Calculated formation energy and volume per atom for a set of crystals that contain nitrogen

The table below collects the formation energy and volume per atom of 16 crystals that contain nitrogen, all of which were calculated at the PBE level with Quantum ESPRESSO 7.5.

```
crystal,structure,formation energy (eV/atom),volume per atom (Å³)
VWN2,Pmma,-0.651,9.49
ScGaBN3,P3m1,-0.600,10.74
Ti2Ta2CN,Pm,-0.895,13.22
TiNbRuN3,P3m1,-0.694,10.21
Hf3Ti5N8,Pmmm,-1.710,10.53
Zr2Si3GeN8,C2/m,-0.659,10.64
Hf2Ti2CN,Pm,-0.953,14.43
NbCr2WN2,P4mm,-0.463,10.98
TaNb2N3,P-62m,-1.122,10.72
Si3GeSn2N8,Pm,-0.345,12.82
Ba2Ir2N3F3,Fmm2,-1.292,19.96
AlCu2IN2,I-4m2,0.062,13.78
AlGaSbN,Pmm2,-0.134,18.94
TaRuN2,P3m1,-0.265,12.62
TaN,P-62m,-1.182,11.52
AlGa5N6,Cm,-0.611,11.58
```

Within this table, the volume per atom and the formation energy show no clear relation to each other. The volumes reported here come from PBE, which usually gives values slightly larger than measured and therefore densities that are slightly too low.